**Shear modulus and elastic constant C33 of crystals that contain oxygen**

Using SevenNet and SevenNet-l3i5, the shear modulus and elastic constant C33 were calculated for 19 crystals that contain oxygen, as listed in the table below.

```
crystal    structure  shear modulus (GPa)  C33 (GPa)
Mg2Pt3O8        R-3m                31.33      194.5
Ce2TiO6        P-3m1                69.17      257.7
Sr2ScNbO6     P4/mmm                78.51      267.5
Ba2HfMnO6     P4/mmm                94.94      257.6
MnGaInO4         R3m                39.73      217.2
Zn4SiGeO8        I-4                41.78      165.5
Mg2ZnHgO4       P4mm                33.25      124.2
Ba2TaAlO6     P4/mmm                97.31      195.8
MgBi2O6     P4_2/mnm                51.63      241.2
In2TeO2       I4/mmm                16.42       73.3
Ba2MnHgO4     P4/mmm                21.60       25.7
ScAl3O6           R3               111.55      345.7
LaFeSO2       P4/mmm                45.40      124.5
Sr2ZrPbO6     P4/mmm                68.24      252.5
Lu4Ti3O12        R-3                85.88      161.4
Mg3SO2         P-3m1                55.76      218.6
NaYPb2O6      P4/mmm                43.30      203.1
Sr2LaTaO6        R-3                46.37      172.1
Sc2GaInO6      P-3m1                42.26      247.5
```

The elastic constant C33 mostly rises along with the shear modulus. Lu4Ti3O12 and Sc2GaInO6 go against this: Lu4Ti3O12 has a shear modulus of 85.88 GPa and Sc2GaInO6 one of 42.26 GPa, but the elastic constant C33 is 161.4 GPa for Lu4Ti3O12 and 247.5 GPa for Sc2GaInO6, so that of Lu4Ti3O12 is lower. On average, the shear modulus comes to 32.80 GPa for the 3 crystals that contain indium and to 61.00 GPa for the remaining ones.